**Calculated volume per atom and maximum atomic spin moment for crystals that contain oxygen**

Using VASP, the volume per atom and maximum atomic spin moment of the 9 crystals that contain oxygen collected in this table were computed with PBE+U. Mean atomic masses were obtained from the formulas and are not outputs of the calculations.

```
crystal       structure  volume per atom (Å³)  max. spin moment of an atom (μB)  mean atomic mass (u)
CaVSi2O7           Cmcm                  12.3                              1.06                  23.6
Cr2In2Tl2O7       P-3m1                  18.6                              1.78                  65.7
MnFeAgO4           Pnma                  11.8                              4.16                  40.4
Zn3Cr4O6F6        I-43m                  14.6                              3.06                  32.3
VMnO3            P2_1/c                  10.5                              4.59                  30.8
Gd2MnNiO6        P2_1/c                  11.5                              6.85                  52.4
CrNi2BiO6          Ama2                  13.2                              1.77                  47.4
La8Cr2Ni2O17         C2                  13.6                              2.93                  55.3
Mn4Al2In3O14       P321                  11.8                              3.87                  36.6
```

There is a general tendency for the maximum atomic spin moment to be smaller where the volume per atom is larger. This does not hold for Zn3Cr4O6F6 compared with CaVSi2O7. With a larger volume per atom, 14.6 Å³ versus 12.3 Å³, Zn3Cr4O6F6 nonetheless has a larger maximum atomic spin moment, 3.06 μB versus 1.06 μB.

With 18.6 Å³, Cr2In2Tl2O7 shows the largest volume per atom in the table, while the smallest volume per atom, 10.5 Å³, belongs to VMnO3. Splitting the table into the 4 crystals that contain chromium and the rest gives mean values of volume per atom of 15.0 Å³ and 11.6 Å³, respectively.